For each of 9 lanthanum vacancies in crystals that contain oxygen, the workflow calculated the defect formation energy and outward shift of the neighbours with MACE-MPA-0+D3(BJ), using MACE 0.3.16. The results are collected in the following table.

```
crystal    crystal structure                                                                 defect  defect formation energy (eV)  mean outward shift of neighbours (Å)
La2SO2                 P-3m1                                           La vacancy, cell of 29 atoms                           9.5                                  0.40
La2SnPbO6                R-3                                           La vacancy, cell of 29 atoms                           8.7                                  0.36
La2SeO2                 C2/m  La vacancy, +1% biaxial strain in the (10-10) plane, cell of 29 atoms                           9.1                                  0.34
LaCeO3                  P3m1                                           La vacancy, cell of 29 atoms                           3.8                                  0.31
La4Se3O4                Amm2                             La vacancy (site 2 of 3), cell of 32 atoms                           9.1                                  0.30
LaYO3                   P3m1                                           La vacancy, cell of 29 atoms                          12.0                                  0.29
LaTaO4                Cmc2_1                                           La vacancy, cell of 23 atoms                          12.3                                  0.10
LaAlO3                I4/mcm                                           La vacancy, cell of 39 atoms                          12.2                                  0.09
LaYAl2O6                 R32                                           La vacancy, cell of 39 atoms                          12.7                                  0.09
```

Across the table, crystals with a higher defect formation energy mostly have a smaller outward shift of the neighbours, although the link is not strict. The comparison between the La vacancy in La2SO2 and the La vacancy in LaCeO3 departs from this pattern, since the La vacancy in La2SO2 has the higher defect formation energy, 9.5 eV against 3.8 eV, while its outward shift of the neighbours is larger, 0.40 Å against 0.31 Å. A similar defect formation energy, 12.0 eV for the La vacancy in LaYO3 and 12.2 eV for the La vacancy in LaAlO3, does not lead to a similar outward shift of the neighbours here: the values are 0.29 Å and 0.09 Å.

Here the defects carry no charge, and their energies are stated relative to exchanging atoms with the pure elements.